## A table of crystals of space group P-62m that contain tellurium with their formation energy and lattice parameter a

We start from a table of 9 crystals of space group P-62m that contain tellurium. The columns give the formation energy and lattice parameter a, which were obtained from LDA calculations run in VASP.

```
crystal      formation energy (eV/atom)   a (Å)
CoP6Te2                           0.325  8.0071
CoAs6Te2                          0.195  7.5888
CoSb6Te2                          0.132  8.2178
Zr6VTe2                          -0.504  7.6899
Zr6MnTe2                         -0.568  7.6989
Zr12MnCoTe4                      -0.617  7.6865
Zr6FeTe2                         -0.633  7.6875
Zr6NiTe2                         -0.662  7.5970
K5TeCl3                          -1.501  9.8788
```

Comparing lattice parameter a with formation energy, we find no clear relation between the two in this table. If we sort by lattice parameter a, K5TeCl3 comes out on top with 9.8788 Å and CoAs6Te2 ends up last with 7.5888 Å.